**The formation energy and lattice parameter a of crystals of space group P-31m**

Calculations with WC, performed in SIESTA 5.4.2, provide the formation energy and lattice parameter a of 9 crystals of space group P-31m, which are shown in the table.

| crystal | formation energy (eV/atom) | a (Å) |
|---|---|---|
| SrSb2O6 | -1.9076 | 5.376 |
| NiAs2O6 | -1.0812 | 4.842 |
| Ti6O | -0.8855 | 5.063 |
| Hf6O | -0.8548 | 5.497 |
| PtAs2O6 | -0.8306 | 5.023 |
| SrAs2S6 | -0.3443 | 6.154 |
| Mn6O | -0.2450 | 4.504 |
| Sn6O | -0.1815 | 6.081 |
| Mo6O | -0.0945 | 4.987 |

The values of formation energy span the interval between SrSb2O6, at -1.9076 eV/atom, and Mo6O, at -0.0945 eV/atom. For the crystals listed, the formation energy and the lattice parameter a appear to vary independently of each other.